## Table of band gaps for crystals that contain silicon

The following table gives the band gaps of 17 crystals that contain silicon. The values are results of HSEsol calculations carried out in the unnamed plane-wave code. Geometries were taken from a prior relaxation with PBEsol. Only the mean atomic mass is not a computed value. It is given by the formula of each crystal.

| crystal | mean atomic mass (u) | band gap (eV) |
|---|---|---|
| Si3Sb4 (P31c) | 82 | 0.00 |
| Si5SnC6 (P3m1) | 28 | 1.49 |
| SiO2 (P3_221) | 20 | 7.57 |
| HfPtSi (Pnma) | 134 | 0.00 |
| Si3As4 (P31c) | 55 | 0.67 |
| SnSiO4 (P2) | 35 | 4.45 |
| ZrHfSi2O8 (C222) | 38 | 5.24 |
| La2NiSiSe6 (P4/mmm) | 84 | 0.00 |
| Si3P4 (P31c) | 30 | 1.31 |
| Si2GeO6 (C222) | 25 | 6.47 |
| SiO2 (Pbcn) | 20 | 7.68 |
| Si3N4 (P6_3/m) | 20 | 5.66 |
| Co2SiGe (P2_1) | 55 | 0.00 |
| SiSn (wurtzite) | 73 | 0.66 |
| Zr2SiSnO8 (Cmm2) | 38 | 4.46 |
| SiGe5N8 (I-4) | 36 | 3.70 |
| Si3N4 (I-43d) | 20 | 5.40 |

Replacing one element by the next member down its group lowers the band gap each time (Si3P4 1.31 eV, Si3As4 0.67 eV, Si3Sb4 0.00 eV). On the whole, the mean atomic mass is lower where the band gap is larger. ZrHfSi2O8 and Si5SnC6 do not fit the pattern. With 5.24 eV, ZrHfSi2O8 has a larger band gap than Si5SnC6 with 1.49 eV, yet the mean atomic mass of ZrHfSi2O8 (38 u) is higher than that of Si5SnC6 (28 u). A further exception is Zr2SiSnO8: its band gap of 4.46 eV is larger than the 1.31 eV of Si3P4, yet its mean atomic mass of 38 u is higher than the 30 u of Si3P4. The 6 crystals that contain oxygen have a mean band gap of 5.98 eV, the remainder one of 1.72 eV.